**Degree of spin polarisation near the Fermi level, net spin moment per atom and formation energy for a set of crystals that contain gold**

Here you find 6 crystals that contain gold. For each of them, the degree of spin polarisation near the Fermi level, net spin moment per atom and formation energy were calculated with PBE in GPAW 26.7.0, and the table shows the results.

| crystal | structure | degree of spin polarisation (%) | net moment per atom (μB) | formation energy (eV/atom) |
|---|---|---|---|---|
| Cd3CoAgAu3 | P4mm | 47.38 | 0.2 | 0.0415 |
| CoCuAuPt | Pmm2 | 69.75 | 0.6 | 0.0141 |
| FeAuPd6 | P4/mmm | 33.08 | 0.6 | −0.0874 |
| MnNi2Au | Pmm2 | 53.63 | 1.2 | 0.0258 |
| MnAuSi | half-Heusler | 92.98 | 1.3 | 0.0797 |
| MnAuSn | half-Heusler | 38.31 | 1.4 | −0.0360 |

The formation energy ranges from −0.0874 eV/atom for FeAuPd6 to 0.0797 eV/atom for MnAuSi. In most cases, the crystals whose degree of spin polarisation near the Fermi level is higher are also those whose formation energy is higher. One exception is CoCuAuPt, whose degree of spin polarisation near the Fermi level of 69.75 % is higher than the 47.38 % of Cd3CoAgAu3, whilst its formation energy, 0.0141 eV/atom, is lower than 0.0415 eV/atom.